### The electron affinity, mean nearest-neighbour distance and ionisation energy of selected films with (110) faces, as calculated

For 7 films with (110) faces, we report the electron affinity, mean nearest-neighbour distance and ionisation energy as obtained from calculations with r2SCAN, run in the unnamed plane-wave code.

<table>
<tr><th>crystal</th><th>crystal structure</th><th>film</th><th>electron affinity (eV)</th><th>mean nearest-neighbour distance (Å)</th><th>ionisation energy (eV)</th></tr>
<tr><td>KNaSe(110)</td><td>half-Heusler</td><td>5.2 Å</td><td>1.321</td><td>2.9695</td><td>3.7</td></tr>
<tr><td>InSb(110)</td><td>zinc blende</td><td>14.1 Å</td><td>3.945</td><td>2.8258</td><td>4.7</td></tr>
<tr><td>SiO2(110)</td><td>C222_1</td><td>4.3 Å</td><td>2.320</td><td>1.6217</td><td>8.8</td></tr>
<tr><td>TiO2(110)</td><td>P4_2/mnm</td><td>6.5 Å</td><td>5.003</td><td>1.8473</td><td>7.8</td></tr>
<tr><td>GaAlAs2(110)</td><td>I-42d</td><td>10.0 Å</td><td>4.276</td><td>2.4366</td><td>5.4</td></tr>
<tr><td>BeSnP2(110)</td><td>–</td><td>10 Å, P at the surface</td><td>4.704</td><td>2.2360</td><td>5.4</td></tr>
<tr><td>Cs2TlMoF6(110)</td><td>Fm-3m</td><td>6.8 Å</td><td>1.525</td><td>2.2723</td><td>3.5</td></tr>
</table>

The mean nearest-neighbour distance ranges from 1.6217 Å for SiO2(110) up to 2.9695 Å for KNaSe(110). Looking at the mean nearest-neighbour distance and the ionisation energy side by side, one tends to fall as the other rises: a larger mean nearest-neighbour distance mostly comes with a lower ionisation energy. One departure from this trend is InSb(110): its mean nearest-neighbour distance of 2.8258 Å is larger than that of Cs2TlMoF6(110) (2.2723 Å), yet its ionisation energy, 4.7 eV, is higher than the 3.5 eV of Cs2TlMoF6(110).